## Band gap and ionisation energy of films that contain lead

Here you find 7 films that contain lead with their band gap and ionisation energy, all calculated with HSE06 using the unnamed code.

```json
[
  {"crystal": "Pb5Te3Se2(11-20)", "crystal structure": "R-3m", "film": "8.9 Å", "band gap (eV)": 1.482, "ionisation energy (eV)": 5.040},
  {"crystal": "MgSn2Pb2Se5(100)", "crystal structure": "Imm2", "film": "8.3 Å", "band gap (eV)": 1.510, "ionisation energy (eV)": 4.744},
  {"crystal": "Pb7Se2S5(100)", "crystal structure": "C2/m", "film": "8.2 Å", "band gap (eV)": 1.718, "ionisation energy (eV)": 5.081},
  {"crystal": "SnPb3O6(11-20)", "crystal structure": "R-3", "film": "11.9 Å", "band gap (eV)": 1.933, "ionisation energy (eV)": 5.732},
  {"crystal": "Pb3O4(100)", "crystal structure": "Pbam", "film": "10.2 Å", "band gap (eV)": 2.382, "ionisation energy (eV)": 6.659},
  {"crystal": "K2Ge2Pb2O7(10-10)", "crystal structure": "P-3", "film": "10.0 Å", "band gap (eV)": 3.620, "ionisation energy (eV)": 5.447},
  {"crystal": "Ti3Pb2O8(110)", "crystal structure": "C2/m", "film": "10.6 Å", "band gap (eV)": 3.830, "ionisation energy (eV)": 6.200}
]
```

Crystals with a higher ionisation energy mostly have a larger band gap as well. There are exceptions, such as Pb5Te3Se2(11-20) and MgSn2Pb2Se5(100): Pb5Te3Se2(11-20) has the higher ionisation energy (5.040 eV against 4.744 eV), yet its band gap is smaller (1.482 eV against 1.510 eV). A mean band gap of 1.570 eV holds for the 3 crystals that contain selenium, and one of 2.941 eV for all others.